Here we have calculated the formation energy and mean nearest-neighbour distance for 10 crystals that contain tungsten, using HSE06 as the method and the unnamed code as the program, and collected the results in a table. The mean atomic mass in the table is not a result of the calculations. It follows directly from the chemical formula.

| crystal | formation energy (eV/atom) | mean nearest-neighbour distance (Å) | mean atomic mass (u) |
|---|---|---|---|
| AlWSeS3 (Amm2) | −0.50 | 2.3274 | 64 |
| Ru8W (I4/mmm) | 0.12 | 2.6455 | 110 |
| V2FeW (Heusler) | 0.22 | 2.5595 | 85 |
| W3MoN4 (P-6m2) | −0.09 | 2.1655 | 88 |
| BaW2S6 (C2/m) | −0.90 | 2.4107 | 77 |
| BaW2O6 (C2/m) | −2.37 | 1.9800 | 67 |
| TiNb2WC4 (P3m1) | −0.10 | 2.0574 | 58 |
| WMo3O12 (P4) | −1.91 | 1.7826 | 41 |
| V2W3C5 (P-6m2) | −0.18 | 2.1409 | 71 |
| WMoO6 (P4/n) | −1.98 | 1.7890 | 47 |

If we sort the table by mean nearest-neighbour distance, Ru8W comes out on top with 2.6455 Å, and WMo3O12 sits at the bottom with 1.7826 Å. There is a clear trend between the mean atomic mass and the mean nearest-neighbour distance. On the whole, the crystals with a higher mean atomic mass also show a larger mean nearest-neighbour distance. An exception can be found in W3MoN4 and BaW2S6. With 88 u, W3MoN4 has a higher mean atomic mass than BaW2S6 with 77 u, yet its mean nearest-neighbour distance (2.1655 Å) is smaller than the mean nearest-neighbour distance of BaW2S6 (2.4107 Å).